Calculated values of the mean nearest-neighbour distance and formation energy are reported for 18 crystals of space group Pm. All calculations were performed with VASP 6.6.1 at the PBE level.

| crystal | mean nearest-neighbour distance (Å) | formation energy (eV/atom) |
|---|---|---|
| Zr3TiS2O6 | 2.094 | −2.7615 |
| Zr3TiTe2O6 | 2.141 | −2.5252 |
| Hf4Te3SO20 | 1.797 | −1.9869 |
| TiInH2O4 | 1.431 | −1.7381 |
| AlGa2InCu2O8 | 1.950 | −1.5172 |
| MgZnCd2O4 | 2.053 | −1.5118 |
| TaNbVN3 | 2.166 | −1.1239 |
| Zr3HfSi4 | 2.605 | −0.9121 |
| NiPdPt6Si8 | 2.414 | −0.6323 |
| Mg3Zn4CdTe8 | 2.722 | −0.5988 |
| Ni2Pt6Si3Ge | 2.394 | −0.5196 |
| TiNiPd2Si4 | 2.449 | −0.4403 |
| NiPdRu6Si4 | 2.440 | −0.4001 |
| NiAgPt2Si4 | 2.397 | −0.3649 |
| Al2Ga2As3N | 2.218 | −0.2667 |
| NiAg5Sn2 | 2.855 | 0.0216 |
| Ta2Nb4HgSn | 2.718 | 0.0413 |
| NbSbTe5 | 2.691 | 0.0652 |

Among the crystals listed, NiAg5Sn2 exhibits the largest mean nearest-neighbour distance, at 2.855 Å, while TiInH2O4 exhibits the smallest, at 1.431 Å. A higher formation energy is generally accompanied by a larger mean nearest-neighbour distance, although the trend is not strict. This tendency is not followed by Al2Ga2As3N and Zr3HfSi4. Although the formation energy of Al2Ga2As3N is higher (−0.2667 eV/atom against −0.9121 eV/atom), its mean nearest-neighbour distance of 2.218 Å is smaller than the 2.605 Å of Zr3HfSi4.

Whether all of these crystals can be synthesised is not established by calculations of this kind, and some are known only in theory.